The table below lists the outward shift of the neighbours and maximum shift of a host atom of 7 molybdenum vacancies in crystals that contain tellurium, all calculated with PBE+D3(BJ) in the unnamed plane-wave code.

```json
[
  {"crystal": "Mo4TeSe7", "crystal structure": "P3m1", "defect": "Mo vacancy (site 1 of 4), cell of 47 atoms", "mean outward shift of neighbours (Å)": -0.080, "max. shift of a host atom (Å)": 0.113},
  {"crystal": "WMo3Te7S", "crystal structure": "Pm", "defect": "Mo vacancy (site 2 of 3), cell of 47 atoms", "mean outward shift of neighbours (Å)": -0.058, "max. shift of a host atom (Å)": 0.327},
  {"crystal": "Mo4Te3S5", "crystal structure": "P3m1", "defect": "Mo vacancy (site 1 of 4), cell of 35 atoms", "mean outward shift of neighbours (Å)": -0.043, "max. shift of a host atom (Å)": 0.206},
  {"crystal": "Mo4TeSe4S3", "crystal structure": "P3m1", "defect": "Mo vacancy (site 2 of 4), cell of 47 atoms", "mean outward shift of neighbours (Å)": -0.034, "max. shift of a host atom (Å)": 0.117},
  {"crystal": "MoTe2", "crystal structure": "P2_1/m", "defect": "Mo vacancy (site 1 of 2), cell of 23 atoms", "mean outward shift of neighbours (Å)": 0.010, "max. shift of a host atom (Å)": 0.565},
  {"crystal": "WMoTe4", "crystal structure": "P2_1/m", "defect": "Mo vacancy, cell of 23 atoms", "mean outward shift of neighbours (Å)": 0.014, "max. shift of a host atom (Å)": 0.603},
  {"crystal": "W2Mo2Te7Se", "crystal structure": "Pm", "defect": "Mo vacancy (next to 6 Te and 2 W), cell of 23 atoms", "mean outward shift of neighbours (Å)": 0.031, "max. shift of a host atom (Å)": 0.610}
]
```

In most cases, a larger outward shift of the neighbours goes together with a larger maximum shift of a host atom. An exception is the Mo vacancy in Mo4TeSe4S3: its outward shift of the neighbours (-0.034 Å) is larger than that of the Mo vacancy in WMo3Te7S (-0.058 Å), yet its maximum shift of a host atom, 0.117 Å, is smaller than that of the Mo vacancy in WMo3Te7S (0.327 Å). Among these crystals, the Mo vacancy in W2Mo2Te7Se has the largest outward shift of the neighbours, 0.031 Å, and the Mo vacancy in Mo4TeSe7 the smallest outward shift of the neighbours, -0.080 Å.